Listed below are 13 crystals of three elements together with their minimum direct gaps. These quantities were computed with r2SCAN, and the calculations were run in VASP 6.6.1. The crystal structures used in these calculations had previously been relaxed with PBE+D3(BJ). The mean atomic mass given in the table is not a result of the calculations. It follows directly from the chemical formula.

| crystal | structure | minimum direct gap (eV) | mean atomic mass (u) |
|---|---|---|---|
| ZrHfSe4 | C2/m | 0.432 | 97.6 |
| InAlN2 | P-6m2 | 0.298 | 42.5 |
| MgIBr | P3m1 | 3.958 | 77.0 |
| AlB5N6 | Amm2 | 3.612 | 13.8 |
| InSb3S6 | R3m | 0.583 | 67.2 |
| As2CO5 | Imm2 | 1.161 | 30.2 |
| InAgI4 | P2/m | 1.152 | 121.7 |
| MgSn5O6 | P4mm | 1.751 | 59.5 |
| SnPbAs2 | R3m | 0.543 | 118.9 |
| Sc2Zn2S5 | P-3m1 | 2.131 | 42.3 |
| Al2SeS | P3m1 | 2.762 | 41.2 |
| LuIO | P4/nmm | 4.029 | 106.0 |
| Mo2TeSe3 | P3m1 | 1.168 | 92.7 |

- The largest minimum direct gap in the table belongs to LuIO, with 4.029 eV. The smallest minimum direct gap is that of InAlN2, with 0.298 eV.
- No evident connection between the mean atomic mass and the minimum direct gap can be discerned in these data.
- On average, the minimum direct gap is 3.046 eV for the 3 crystals that contain iodine and 1.444 eV for the others.